# Calculated band gaps for crystals of space group R-3m

The numbers in this table are calculated, not measured: band gaps for 10 crystals of space group R-3m, from SCAN runs in GPAW. Structures come from an earlier relaxation with PBEsol. The column for mean atomic mass is just taken from the formula, no calculation involved.

| crystal | mean atomic mass (u) | band gap (eV) |
|---|---|---|
| AgBiSe2 | 118.70 | 0.21 |
| NiPt | 126.89 | 0.00 |
| LiCoTe2 | 80.27 | 0.00 |
| SiSn | 73.40 | 0.53 |
| Sb | 121.76 | 0.00 |
| TaMo4 | 112.95 | 0.00 |
| Ca2PCl | 36.65 | 1.71 |
| Ca2PI | 59.51 | 1.90 |
| Ca2PBr | 47.76 | 1.82 |
| ScAlN2 | 24.99 | 1.23 |

Mean atomic mass and band gap tend to move in opposite directions here: where the mean atomic mass is higher, the band gap is mostly smaller. Not every pair follows it. For Ca2PI the mean atomic mass is 59.51 u and for ScAlN2 it is 24.99 u, but the band gap of Ca2PI (1.90 eV) is larger than that of ScAlN2 (1.23 eV).